## Crystals of three elements and their calculated mean nearest-neighbour distance and formation energy

For 15 crystals of three elements, the table gives the mean nearest-neighbour distance and formation energy. These are calculated values, obtained with PBE in VASP 6.6.1. We include the mean atomic mass for reference. It comes from the chemical formula, not from the calculations.

```
crystal           mean nearest-neighbour distance (Å)  mean atomic mass (u)  formation energy (eV/atom)
SrCa3Mg8 (P3m1)                                3.2840                  33.5                      -0.106
NiAg2Sn (Pm)                                   2.6730                  98.3                       0.027
Ti2MnCo (P4/mmm)                               2.5606                  52.4                      -0.408
Li2AgP (Cmcm)                                  2.5119                  38.2                      -0.465
Mo2AsP (Pmc2_1)                                2.4934                  74.4                      -0.386
Al4CoCu (P4/mmm)                               2.4667                  38.4                      -0.224
GaInP2 (Pmn2_1)                                2.4293                  61.6                      -0.297
Hf2Nb4B5 (C2)                                  2.2812                  71.2                      -0.517
Li8S3O (Pm-3m)                                 2.2622                  14.0                      -1.404
Al5BP6 (Cm)                                    2.2507                  27.6                      -0.468
TiTa3C4 (Cmmm)                                 2.2166                  79.8                      -0.748
HfSnO4 (P4/mmm)                                2.2099                  60.2                      -2.404
TaInO4 (P-4m2)                                 2.0400                  60.0                      -2.219
MgZn2O3 (P3m1)                                 1.9954                  33.8                      -1.849
ZnSnO3 (C2/m)                                  1.9883                  46.4                      -1.525
```

If we compare two crystals, the one with the larger mean nearest-neighbour distance will in most cases also have the higher formation energy. Ti2MnCo and Al4CoCu go against this. Although Ti2MnCo has the larger mean nearest-neighbour distance of the two (2.5606 Å and 2.4667 Å), its formation energy of -0.408 eV/atom is lower than the -0.224 eV/atom of Al4CoCu.